## Crystals of space group P-4m2 that contain arsenic and their band gaps

I calculated the band gaps of 14 crystals of space group P-4m2 that contain arsenic with PBE, running Elk 10.4.9, and set out the values in the table below. The atomic positions and cell shapes are those obtained by an earlier relaxation with PBEsol. The mean atomic mass is derived from the formula of each crystal and not from the calculations.

<table>
<tr><th>crystal</th><th>band gap (eV)</th><th>mean atomic mass (u)</th></tr>
<tr><td>GaInAs2</td><td>0.0</td><td>83.60</td></tr>
<tr><td>Ga2SbAs</td><td>0.0</td><td>84.03</td></tr>
<tr><td>In2SbAs</td><td>0.0</td><td>106.58</td></tr>
<tr><td>In2AsN</td><td>0.0</td><td>79.64</td></tr>
<tr><td>Ga2BiAs</td><td>0.0</td><td>105.84</td></tr>
<tr><td>GaInAsP</td><td>0.4</td><td>72.61</td></tr>
<tr><td>AlInAs2</td><td>0.7</td><td>72.91</td></tr>
<tr><td>B2SbAs</td><td>0.8</td><td>54.58</td></tr>
<tr><td>Al3InSb2As2</td><td>0.9</td><td>73.64</td></tr>
<tr><td>Ga2AsP</td><td>1.1</td><td>61.34</td></tr>
<tr><td>Al2AsP</td><td>1.2</td><td>39.96</td></tr>
<tr><td>Al3InAs2P2</td><td>1.3</td><td>50.94</td></tr>
<tr><td>Al4AsP3</td><td>1.4</td><td>34.47</td></tr>
<tr><td>Ga4AsP3</td><td>1.4</td><td>55.84</td></tr>
</table>

Averaged over the 6 crystals that contain phosphorus, the band gap is 1.1 eV. For the remaining crystals the mean is 0.3 eV. Looking down the table, I see that the crystals with a higher mean atomic mass mostly show a smaller band gap. I note an exception in Ga4AsP3 and Al2AsP. Although Ga4AsP3 has a higher mean atomic mass (55.84 u) than Al2AsP (39.96 u), its band gap of 1.4 eV is larger than the 1.2 eV found for Al2AsP.